# Calculated elastic constant C12 and formation energy of crystals of two elements

For 13 crystals of two elements, the elastic constant C12 and formation energy were calculated with PW91 using VASP 6.6.1, and the values are given below.

\begin{tabular}{lrrr}
\hline
crystal & structure & C12 (GPa) & formation energy (eV/atom) \\
\hline
FeRu & CsCl type & 194 & 0.1924 \\
Bi5Sb3 & R3m & 26 & 0.0002 \\
Nb3W & P4/mmm & 164 & -0.0153 \\
GeTe & R3m & 18 & -0.1009 \\
GaRu & CsCl type & 155 & -0.2607 \\
SiC & zinc blende & 126 & -0.2813 \\
CrSi2 & P6\_222 & 68 & -0.3037 \\
AlCo & CsCl type & 131 & -0.6327 \\
AlRu & CsCl type & 149 & -0.6603 \\
HfRu & CsCl type & 111 & -0.8045 \\
VN & rock salt & 170 & -1.0161 \\
HfN & rock salt & 114 & -1.7964 \\
ScN & rock salt & 106 & -1.9735 \\
\hline
\end{tabular}

The elastic constant C12 ranges from 18 GPa for GeTe to 194 GPa for FeRu. The values show no evident connection between the formation energy and the elastic constant C12. Among the crystals, 4 contain ruthenium. Their mean elastic constant C12 is 152 GPa, against 103 GPa for the remainder.